Computed shear modulus and longitudinal speed of sound across crystals that contain tellurium

Below are the shear modulus and longitudinal speed of sound for 8 crystals that contain tellurium, calculated with PET-OMat-S as implemented in UPET 0.3.1. Unlike the other columns, the mean atomic mass is simply worked out from the formula.

| crystal | structure | mean atomic mass (u) | shear modulus (GPa) | longitudinal speed of sound (km/s) |
|---|---|---|---|---|
| Ag2GeTe3 | Cmc2_1 | 112 | 12 | 3.1 |
| Zn2CdHgTe2Se2 | Pc | 107 | 18 | 3.3 |
| ScAgTeS | P1 | 78 | 8 | 3.3 |
| AlAgTe2 | I-42d | 98 | 16 | 3.5 |
| NiPd5Te6 | P-3m1 | 113 | 21 | 3.7 |
| Ir3Te5Se | Cm | 144 | 42 | 3.8 |
| Mg2Zn2TeS3 | P3m1 | 50 | 22 | 4.8 |
| Mg3Te2S | C2/m | 60 | 33 | 4.8 |

- As a rough rule in this table, the shear modulus is higher for crystals whose longitudinal speed of sound is higher, although not every pair follows it.
- This does not hold for Mg2Zn2TeS3 and Ir3Te5Se: the longitudinal speed of sound of Mg2Zn2TeS3 is higher (4.8 km/s compared with 3.8 km/s), but its shear modulus is lower, 22 GPa against 42 GPa.
- For the 3 crystals that contain sulfur, the mean longitudinal speed of sound is 4.3 km/s. The rest of the table averages 3.5 km/s.

Whether all of these crystals can actually be made is not something these calculations can answer, and some have so far existed only on paper.